**Calculated density of states near the Fermi level, change in volume per atom and substitution energy of point defects in crystals that contain tungsten**

My calculations with PBEsol in VASP 6.6.1 gave the density of states near the Fermi level, change in volume per atom and substitution energy of the 11 point defects in crystals that contain tungsten shown in the table.

\begin{tabular}{lrrrrr}
\hline
crystal & crystal structure & defect & DOS within 0.4 eV of the Fermi level (states/eV per atom) & change in volume (\%) & substitution energy (eV) \\
\hline
WC & WC type & N-doped, cell of 36 atoms & 0.120 & -0.2 & -1.3 \\
TaNb2Ru2W & P4mm & Bi-doped, cell of 24 atoms & 0.832 & 1.4 & 2.6 \\
ZrWN2 & P-6m2 & Bi-doped, cell of 32 atoms & 0.412 & 2.4 & 7.9 \\
WSi2 & I4/mmm & As-doped, cell of 27 atoms & 0.166 & 0.9 & 1.3 \\
Ta4W2CN5 & Pm & O-doped, cell of 24 atoms & 0.333 & 0.4 & -0.6 \\
WSiGe & I4mm & Zn-doped, cell of 27 atoms & 0.252 & 0.4 & 0.3 \\
Ti2Al9W & P4/mmm & Ta-doped, cell of 24 atoms & 0.600 & 0.2 & 0.9 \\
HfW2 & cubic Laves & V-doped, cell of 24 atoms & 0.466 & -1.1 & 1.7 \\
WSiC2 & P3m1 & B-doped, cell of 32 atoms & 0.284 & 1.1 & 1.2 \\
W4MoN5 & P-6m2 & Ta-doped, cell of 40 atoms & 0.511 & 0.3 & -2.2 \\
WMo2 & I4/mmm & Ti-doped, cell of 27 atoms & 0.557 & 0.0 & -0.8 \\
\hline
\end{tabular}

At the top of the range for density of states near the Fermi level is Bi-doped TaNb2Ru2W with 0.832 states/eV per atom, and at the bottom is N-doped WC with 0.120 states/eV per atom. I could not find any clear relation between the density of states near the Fermi level and the substitution energy in this table. I split the table into the 3 crystals that contain silicon and the rest. The first group has a mean density of states near the Fermi level of 0.234 states/eV per atom, the second one of 0.479 states/eV per atom.

The defect energies are for neutral defects, with atoms taken from or added to the pure elements.